**Computed defect formation energy, maximum shift of a host atom and outward shift of the neighbours across point defects in crystals that contain titanium**

We report the defect formation energy, maximum shift of a host atom and outward shift of the neighbours of 9 point defects in crystals that contain titanium, calculated at the PET-OMat-S level with UPET 0.3.1.

| crystal | crystal structure | defect | defect formation energy (eV) | max. shift of a host atom (Å) | mean outward shift of neighbours (Å) |
|---|---|---|---|---|---|
| BaTiTe2H2 | Pmm2 | H vacancy (1-fold site), +0.75% biaxial strain in the (100) plane, cell of 23 atoms | 0.1 | 0.18 | 0.14 |
| HfTiO4 | I-4m2 | Hf-on-Ti antisite, cell of 30 atoms | −1.6 | 0.10 | 0.08 |
| Ti3SiC2 | P6_3/mmc | C vacancy, cell of 47 atoms | 2.4 | 0.06 | 0.06 |
| TiSe2 | – | Ti vacancy, sheet, cell of 35 atoms | 5.3 | 0.08 | 0.04 |
| Ti2SiGe | Pmmm | Ge-on-Ti antisite (site 2 of 2), cell of 32 atoms | 1.6 | 0.23 | 0.03 |
| Ti2CN | R-3m | N-on-C antisite, cell of 28 atoms | −1.7 | 0.01 | 0.01 |
| Ti2AlCu | Cmmm | Cu vacancy, cell of 31 atoms | 1.7 | 0.12 | 0.01 |
| Ti4Co7Ge6 | Im-3m | Co-on-Ge antisite, cell of 34 atoms | 1.4 | 0.27 | 0.00 |
| Ti8Si7Ge | Pmmm | Ti vacancy (site 2 of 4), cell of 31 atoms | 1.6 | 0.12 | −0.05 |

We find the smallest maximum shift of a host atom for the N-on-C antisite in Ti2CN, 0.01 Å, and the largest for the Co-on-Ge antisite in Ti4Co7Ge6, 0.27 Å. We see no systematic dependence of outward shift of the neighbours on maximum shift of a host atom here. Defect energies are for neutral defects, with atoms exchanged with the pure elements.